Computed values of band gap and volume per atom for crystals that contain strontium

VASP calculations at the PBE+D3(BJ) level were carried out for 6 crystals that contain strontium, and the resulting band gap and volume per atom are tabulated below.

<table>
<tr><th>crystal</th><th>structure</th><th>band gap (eV)</th><th>volume per atom (Å³)</th></tr>
<tr><td>BaSrO20</td><td>P422</td><td>0.0</td><td>13.583</td></tr>
<tr><td>Sr3Fe2I2O5</td><td>I4/mmm</td><td>0.0</td><td>18.134</td></tr>
<tr><td>SrO10</td><td>P4/mcc</td><td>0.0</td><td>12.892</td></tr>
<tr><td>Sr3Fe2Cl2O5</td><td>I4/mmm</td><td>0.0</td><td>15.191</td></tr>
<tr><td>SrH4O3</td><td>Pmc2_1</td><td>4.5</td><td>9.333</td></tr>
<tr><td>Sr3Fe2Br2O5</td><td>I4/mmm</td><td>0.0</td><td>16.402</td></tr>
</table>

Crystals with a larger volume per atom tend to have a smaller band gap. In the series Sr3Fe2Cl2O5 15.191 Å³, Sr3Fe2Br2O5 16.402 Å³, Sr3Fe2I2O5 18.134 Å³, a single element is replaced by the next one down its group, and the volume per atom rises at each step. The 3 crystals that contain iron have a mean volume per atom of 16.576 Å³, the others one of 11.936 Å³.